Defect formation energy and density of states near the Fermi level of point defects in crystals that contain tungsten

The defect formation energy and density of states near the Fermi level of 9 point defects in crystals that contain tungsten in this table come from r2SCAN calculations in GPAW.

| crystal | crystal structure | defect | defect formation energy (eV) | DOS within 0.4 eV of the Fermi level (states/eV per atom) |
|---|---|---|---|---|
| W2C | P-31m | W interstitial, cell of 28 atoms | 6.776 | 0.431 |
| RuWO4 | Cmmm | O vacancy (next to 2 Ru and 1 W), cell of 23 atoms | 4.370 | 0.445 |
| W | bcc | W vacancy, cell of 31 atoms | 3.649 | 0.432 |
| W3MoSi6Ge2 | Pm | Si vacancy (next to 1 Mo, 5 Si and 4 W), cell of 23 atoms | 2.817 | 0.357 |
| W4Si7Ge | Amm2 | Si vacancy (site 4 of 5), cell of 23 atoms | 2.651 | 0.320 |
| TiTaWN3 | P3m1 | W-on-Ti antisite, cell of 24 atoms | 2.566 | 0.195 |
| TiAl6W | Cmmm | Ti vacancy, cell of 31 atoms | 2.407 | 0.292 |
| TaWMoP3 | P3m1 | W-on-Ta antisite, cell of 24 atoms | 1.050 | 0.400 |
| WSiC2 | P3m1 | C vacancy (next to 4 W), cell of 31 atoms | 0.151 | 0.271 |

- The W interstitial in W2C has the highest defect formation energy in the table, 6.776 eV, and the C vacancy in WSiC2 the lowest, 0.151 eV.
- The density of states near the Fermi level and the defect formation energy tend to rise together: a higher density of states near the Fermi level mostly comes with a higher defect formation energy.
- The trend fails for the W-on-Ta antisite in TaWMoP3 against the Si vacancy in W4Si7Ge. Density of states near the Fermi level: 0.400 states/eV per atom and 0.320 states/eV per atom. Defect formation energy: 1.050 eV and 2.651 eV. So the W-on-Ta antisite in TaWMoP3 has the higher density of states near the Fermi level, yet its defect formation energy is lower.
- The W interstitial in W2C and the W vacancy in W match in density of states near the Fermi level (0.431 states/eV per atom against 0.432 states/eV per atom) but not in defect formation energy (6.776 eV against 3.649 eV).

The defects are neutral. Their energies refer to atoms exchanged with the pure elements.